**Computed formation energy, maximum atomic spin moment and volume per atom for crystals of space group Pm that contain phosphorus**

For 15 crystals of space group Pm that contain phosphorus I calculated formation energy, maximum atomic spin moment and volume per atom with PBE. The runs were done in VASP, and the results are in the table.

```
crystal,formation energy (eV/atom),max. spin moment of an atom (μB),volume per atom (Å³)
Cr8Co4AsP11,-0.52,1.46,12.2
LuScMn12P7,-0.73,2.53,12.5
Cr2CoP3,-0.56,1.36,12.0
La2Mn3Cu9P7,-0.47,3.67,14.8
Lu2Mn12P7,-0.72,2.55,12.6
CrFe3P2,-0.50,2.00,11.1
TiAlGa2P4,-0.42,0.42,21.4
ScZrMn12P7,-0.73,2.52,12.3
MnCo4W3P4,-0.48,2.96,12.0
Sc2Mn9Co3P7,-0.75,2.45,12.1
V3NiP2,-0.78,0.00,12.2
Lu2V3Cu9P7,-0.48,1.24,13.6
Ti3Ni5P4,-0.93,0.00,12.2
MnCr2P3,-0.56,1.71,12.2
Ni12AsP2,-0.21,0.00,11.4
```

Mean maximum atomic spin moment: 0.00 μB for the 3 crystals that contain nickel, 2.07 μB for the remaining ones. Maximum atomic spin moment and volume per atom show no clear relation in this table.